Using the unnamed code with PBEsol, we calculated the density and volume per atom of 9 elemental crystals. The table summarizes the values.

| crystal | structure | density (g/cm³) | volume per atom (Å³) |
|---|---|---|---|
| Mn | P-3m1 | 8.8 | 10.3 |
| In | Pm-3m | 7.0 | 27.4 |
| Sb | Fddd | 7.2 | 28.1 |
| P | hcp | 3.5 | 14.6 |
| N | Cmce | 0.8 | 29.4 |
| Ru | P6/mmm | 12.3 | 13.6 |
| In | I4_1/amd | 7.2 | 26.6 |
| As | Pm-3n | 6.6 | 18.8 |
| Rb | R-3m | 1.6 | 88.4 |

In most cases, a larger volume per atom goes together with a lower density. Compare Sb and P: the volume per atom is larger for Sb (28.1 Å³ as opposed to 14.6 Å³), yet the density of Sb is higher, at 7.2 g/cm³ against 3.5 g/cm³. The higher density of Sb comes from the mass of its atoms. Its mean atomic mass is 121.8 u, compared with 31.0 u for P, and this outweighs the larger volume per atom of Sb, because density is mass per atom divided by volume per atom. At the upper end of the volume per atom values is Rb, with 88.4 Å³. At the lower end is Mn, with 10.3 Å³.